This table holds the formation energy and volume per atom for 7 crystals of space group P3m1. None of it is measured: the numbers were computed with PBEsol, using GPAW 26.7.0. The mean atomic mass is not a calculated result. It follows directly from the formula.

| crystal | formation energy (eV/atom) | volume per atom (Å³) | mean atomic mass (u) |
|---|---|---|---|
| VBC2 | 0.4603 | 8.76 | 21.4 |
| VWC2 | 0.3015 | 11.84 | 64.7 |
| ZrHf3Re8 | −0.3668 | 16.91 | 176.4 |
| NiAuSn2 | −0.2789 | 19.31 | 123.3 |
| ZrHfNbSe6 | −0.7925 | 21.91 | 92.9 |
| Si7Ge2Sn7 | 0.1504 | 26.18 | 73.3 |
| ZnCdHgSe3 | −0.4620 | 26.39 | 102.5 |

The formation energy ranges from −0.7925 eV/atom for ZrHfNbSe6 up to 0.4603 eV/atom for VBC2. The mean atomic mass and the formation energy mostly move in opposite directions here, with a few crystals out of step. Take ZrHf3Re8 (mean atomic mass 176.4 u, formation energy −0.3668 eV/atom) and ZrHfNbSe6 (mean atomic mass 92.9 u, formation energy −0.7925 eV/atom). The first has the higher mean atomic mass, but its formation energy is higher, which goes against the trend.